**Computed maximum atomic spin moment, change in volume per atom and maximum gap near the Fermi level for point defects in crystals that contain aluminium**

For 8 point defects in crystals that contain aluminium, we calculated the maximum atomic spin moment, change in volume per atom and maximum gap near the Fermi level. The calculations used r2SCAN+D3(BJ)-ATM and were carried out in the unnamed plane-wave code.

```
crystal      crystal structure                      defect  max. spin moment of an atom (μB)  change in volume (%)  max. gap near the Fermi level (eV)
Al4Se3S                   P3m1  Zn-doped, cell of 32 atoms                              0.08                  −0.7                                 1.2
AlAs               zinc blende  Nb-doped, cell of 54 atoms                              1.31                   0.7                                 0.7
Mg2AlAgS4                I-42m  Na-doped, cell of 40 atoms                              0.07                   1.0                                 2.9
Al5In2As4P3                R3m  Sn-doped, cell of 42 atoms                              0.16                   1.8                                 1.2
AlN                   wurtzite  Na-doped, cell of 48 atoms                              0.47                   1.9                                 3.9
NbAlO4                    C2/m   P-doped, cell of 48 atoms                              0.42                   2.4                                 1.4
MgAl2O4                   Cmcm  As-doped, cell of 70 atoms                              0.38                   4.2                                 2.8
YAlO3                     Pnma  Sn-doped, cell of 40 atoms                              0.24                   5.0                                 4.4
```

There is a clear tendency here. The change in volume per atom is usually larger when the maximum gap near the Fermi level is larger. Na-doped Mg2AlAgS4 and P-doped NbAlO4 go against this tendency. Na-doped Mg2AlAgS4 has the larger maximum gap near the Fermi level, 2.9 eV against 1.4 eV. Yet its change in volume per atom is smaller, 1.0 % against 2.4 %. Na-doped AlN and As-doped MgAl2O4 also go against the trend. Na-doped AlN has the larger maximum gap near the Fermi level, at 3.9 eV against 2.8 eV. Yet its change in volume per atom of 1.9 % is smaller than the 4.2 % of As-doped MgAl2O4.